Using LDA in Quantum ESPRESSO 7.5, minimum direct gaps were calculated for 9 crystals of three elements, and the table gives the results. All structures come from an earlier relaxation with r2SCAN+D3(BJ), a different method. The column of mean atomic mass follows from the formula alone.

```
crystal	mean atomic mass (u)	minimum direct gap (eV)
ScHO2 (Cmc2_1)	19	4.3
ZrMo2O8 (C2/m)	37	3.0
PHF2 (P2_12_12_1)	17	2.9
MgZnI4 (P2/m)	100	2.2
GaBN2 (Pmm2)	27	2.0
MgAu2F12 (P-4m2)	43	1.3
Mo2Se3S (Imm2)	77	1.1
HgPbS2 (R3m)	118	0.9
Zr2Se3S (Cm)	75	0.4
```

The minimum direct gap is largest for ScHO2 (4.3 eV) and smallest for Zr2Se3S (0.4 eV). On the whole, the crystals with a larger minimum direct gap are those with a lower mean atomic mass, with some exceptions. MgZnI4 runs against this: its minimum direct gap is larger than that of MgAu2F12 (2.2 eV against 1.3 eV), yet its mean atomic mass, 100 u, is higher than the 43 u of MgAu2F12. For the 3 crystals that contain sulfur, the mean minimum direct gap comes to 0.8 eV. The other crystals give a mean of 2.6 eV.